**Work function and net spin moment per atom calculated for sheets that contain sulfur**

The table summarizes the work function and net spin moment per atom computed for 11 sheets that contain sulfur, using the PBE method as implemented in Quantum ESPRESSO.

```
crystal	work function (eV)	net moment per atom (μB)
FeNiS2	4.71	0.33
ZrVSe2S2	5.66	0.19
V2SnS6	5.88	0.22
VPtSe2S2	5.56	0.17
CoMoSe2S2	4.94	0.17
CrCo3S4Br4	5.75	0.25
V2Se3S	5.04	0.23
HfVSe2S2	5.66	0.19
CoSb2S4	4.83	0.15
NbCrS4	5.92	0.17
NbVS4	5.52	0.22
```

A clear connection between net spin moment per atom and work function cannot be established from these data. With 0.33 μB, the net spin moment per atom of FeNiS2 is the largest in the set. The smallest net spin moment per atom, 0.15 μB, is calculated for CoSb2S4.